A table of shear modulus, mean nearest-neighbour distance, longitudinal speed of sound and elastic constant C13 for crystals of 5 elements

Collected here are 10 crystals of 5 elements together with their shear modulus, mean nearest-neighbour distance, longitudinal speed of sound and elastic constant C13, as calculated in VASP 6.6.1 with PBEsol.

| crystal | structure | shear modulus (GPa) | mean nearest-neighbour distance (Å) | longitudinal speed of sound (km/s) | C13 (GPa) |
|---|---|---|---|---|---|
| Zn3CdSiSnO8 | R3m | 29 | 1.897 | 5.8 | 134 |
| YTaSiGeO8 | I-4 | 81 | 1.790 | 7.0 | 132 |
| YTaSiGeO8 | I-4m2 | 87 | 1.774 | 7.3 | 130 |
| LuYScAlO6 | R3 | 79 | 2.009 | 6.7 | 111 |
| CdCuAgSiS4 | I-4 | 23 | 2.257 | 4.9 | 66 |
| Rb2KTaNb2O9 | P3m1 | 37 | 2.091 | 5.4 | 61 |
| ZnBeGeSnP4 | I-4 | 50 | 2.269 | 6.0 | 57 |
| Na2InH4ClO4 | P4/nmm | 13 | 1.410 | 4.1 | 25 |
| Sn2Pb2TeSe2S | P4/mmm | 27 | 2.959 | 3.5 | 10 |
| NaLiGeTeO6 | R3 | 34 | 1.959 | 4.6 | 8 |

Of the crystals in the table, YTaSiGeO8 (I-4m2) has the highest shear modulus, at 87 GPa, while Na2InH4ClO4 has the lowest, at 13 GPa. The longitudinal speed of sound and the shear modulus largely go together: a higher longitudinal speed of sound usually comes with a higher shear modulus.

One exception is Zn3CdSiSnO8, which has a higher longitudinal speed of sound than Rb2KTaNb2O9 (5.8 km/s against 5.4 km/s) but a lower shear modulus (29 GPa against 37 GPa). If we separate the 3 crystals that contain yttrium from the rest, their mean shear modulus is 82 GPa, compared with 30 GPa for the rest. It should be kept in mind that such calculations do not establish that all of these crystals can be prepared, since some of them exist only on paper.